Crystals that contain niobium: calculated elastic constant C11, density, elastic constant C12 and shear modulus

What follows is a table of 18 crystals that contain niobium with their elastic constant C11, density, elastic constant C12 and shear modulus, each value calculated with PBEsol in the unnamed code.

| crystal | C11 (GPa) | density (g/cm³) | C12 (GPa) | shear modulus (GPa) |
|---|---|---|---|---|
| ScNbS4 (I-4) | 16 | 2.734 | 3 | 5 |
| Li4TaNbVBiO12 (R3) | 196 | 6.007 | 59 | 63 |
| ZrNbSn2O6 (R3m) | 209 | 6.144 | 120 | 39 |
| TaNbGe (I4/mmm) | 211 | 11.301 | 202 | 46 |
| Nb4Se3S (P-6m2) | 242 | 7.873 | 101 | 90 |
| Nb3SnPb2O9 (P-3m1) | 246 | 8.060 | 152 | 36 |
| TaNb6 (I4/mmm) | 265 | 9.991 | 144 | 33 |
| NbAl3Ni2 (P4/mmm) | 270 | 6.092 | 104 | 84 |
| Ti2NbPt (Heusler) | 311 | 10.274 | 126 | 75 |
| NbNi4P2 (P4_2/mnm) | 351 | 8.071 | 165 | 98 |
| KScNb2O6 (P4/mmm) | 364 | 4.879 | 110 | 45 |
| TaNbW2 (Heusler) | 404 | 16.162 | 186 | 87 |
| NbMo3 (Fm-3m) | 461 | 10.007 | 153 | 111 |
| NbWMo2 (Heusler) | 480 | 12.262 | 162 | 120 |
| HfTaNbN3 (I4mm) | 518 | 12.641 | 327 | 131 |
| HfTi2NbN4 (P4/mmm) | 545 | 8.583 | 239 | 183 |
| HfTaNb2N4 (P-6m2) | 613 | 11.716 | 203 | 202 |
| NbMo2N3 (I4/mmm) | 615 | 8.805 | 303 | 137 |

- The highest elastic constant C11 belongs to NbMo2N3 and the lowest elastic constant C11 belongs to ScNbS4, with values of 615 GPa and 16 GPa.
- The shear modulus follows the elastic constant C11 fairly well, in the sense that crystals whose elastic constant C11 is higher mostly have a higher shear modulus too.
- An example that does not follow the pattern is KScNb2O6, whose elastic constant C11 of 364 GPa exceeds the 242 GPa of Nb4Se3S, while the shear modulus of KScNb2O6 (45 GPa) is lower than that of Nb4Se3S (90 GPa).
- Averaged over the 4 crystals that contain nitrogen, the elastic constant C11 is 573 GPa, compared with 288 GPa for the rest.